The table gives bulk modulus and phonon-limited resistivity at 300 K of 15 crystals that contain gold. These are calculated values, obtained with PBEsol in the unnamed code.

```
crystal	structure	bulk modulus (GPa)	resistivity from phonons at 300 K (μΩ cm)
In2Ni2Au	P3m1	128.1	10
In2Au	antifluorite	70.9	8
In2Cu2Au	P3m1	105.8	8
InAuPd2Sn	P3m1	127.8	17
InNiAuSn	P3m1	109.2	8
CuAuGe2	P-3m1	108.1	16
In2CuAu	P-3m1	87.9	8
NaAu2	P6/mmm	85.3	4
Y3Zn2Au	P4/mmm	74.0	61
NbAu3	P4/mmm	184.4	12
In4AgAu	P4/mmm	62.2	8
CuAu7	Fm-3m	172.1	4
InNiAu2	I-4m2	155.3	11
LuAu	CsCl type	107.2	19
AlCuAu2	I-4m2	160.4	11
```

There is no clear trend between the phonon-limited resistivity at 300 K and the bulk modulus here. NbAu3 has the highest bulk modulus in the table, at 184.4 GPa. In4AgAu has the lowest, at 62.2 GPa.